Using PBEsol in Quantum ESPRESSO 7.5, I worked out the substitution energy, maximum atomic spin moment and maximum gap near the Fermi level for 6 copper-doped crystals, and these calculated values make up the table below.

\begin{tabular}{lrrrrr}
\hline
crystal & crystal structure & defect & substitution energy (eV) & max. spin moment of an atom (μB) & max. gap near the Fermi level (eV) \\
\hline
ZnGeO3 & R3c & Cu-doped, cell of 40 atoms & 2.46 & 0.63 & 0.550 \\
MgO & rock salt & Cu-doped, cell of 32 atoms & 5.10 & 0.62 & 2.940 \\
CdSnO3 & Pnma & Cu-doped, cell of 40 atoms & 2.24 & 0.57 & 0.315 \\
MgZnO2 & Cm & Cu-doped, −1.5\% biaxial strain in the (10-10) plane, cell of 36 atoms & 2.65 & 0.56 & 0.881 \\
MgSiN2 & Pna2\_1 & Cu-doped, cell of 32 atoms & 3.71 & 0.45 & 3.209 \\
HfO2 & P2\_1/c & Cu-doped, cell of 24 atoms & 11.98 & 0.39 & 3.614 \\
\hline
\end{tabular}

In most cases a larger maximum atomic spin moment goes with a smaller maximum gap near the Fermi level. Cu-doped ZnGeO3 and Cu-doped CdSnO3 are a case where the tendency fails, since Cu-doped ZnGeO3 has the larger maximum atomic spin moment (0.63 μB compared with 0.57 μB) but a maximum gap near the Fermi level that is larger (0.550 eV compared with 0.315 eV). Of the crystals in the table, Cu-doped ZnGeO3 has the largest maximum atomic spin moment (0.63 μB) and Cu-doped HfO2 has the smallest maximum atomic spin moment (0.39 μB). The defect energies are for neutral defects, with atoms exchanged with the pure elements.